# Crystals of space group P4/mmm: Poisson's ratio and elastic constant C13

Below are the Poisson's ratio and elastic constant C13 of 10 crystals of space group P4/mmm. None of these values is measured: each was calculated with MACE-MPA-0, using MACE.

| crystal | Poisson's ratio | C13 (GPa) |
|---|---|---|
| MnCoNi6 | 0.28 | 147.4 |
| V13Ni3 | 0.37 | 165.8 |
| NbCrCN | 0.28 | 106.0 |
| MgSnS2 | 0.32 | 36.4 |
| YPbPTe | 0.30 | 20.8 |
| Sc3AuRu2 | 0.30 | 80.3 |
| LiHgO | 0.31 | 31.2 |
| Al2RhRu | 0.23 | 113.1 |
| Co2NiAg | 0.31 | 128.7 |
| CuAu | 0.38 | 124.2 |

The elastic constant C13 and the Poisson's ratio do not appear to be related in any clear way for these crystals. The highest Poisson's ratio here is that of CuAu, 0.38, and the lowest is found for Al2RhRu, 0.23.